Crystals that contain oxygen: formation energy, effective hole mass and band gap

We calculated formation energy, effective hole mass and band gap for 6 crystals that contain oxygen. The method was PBE. The program was Quantum ESPRESSO 7.5. The results are listed below. Mean atomic masses were not calculated by the method. They are taken from the formula. PBE tends to give band gaps below the measured values.

```
crystal    structure  mean atomic mass (u)  formation energy (eV/atom)  hole mass (mₑ)  band gap (eV)
ZrGe3O8         P2/m                    36                      −1.963            1.64           1.20
Li2NbBiO6        R32                    41                      −1.864            4.69           1.27
VBi2PO8          I-4                    52                      −1.914            1.11           2.35
La3NbO7         Cmcm                    57                      −3.288            2.20           2.93
La2ScInO6         R3                    53                      −2.947            2.02           3.94
La2YAlO6         R-3                    49                      −3.299            1.45           4.25
```

Where the band gap is larger, the formation energy is usually lower. Compare Li2NbBiO6 with ZrGe3O8. The band gap of Li2NbBiO6, 1.27 eV, is larger than the 1.20 eV of ZrGe3O8. The formation energy of Li2NbBiO6, −1.864 eV/atom, is higher than the −1.963 eV/atom of ZrGe3O8. This goes against the tendency.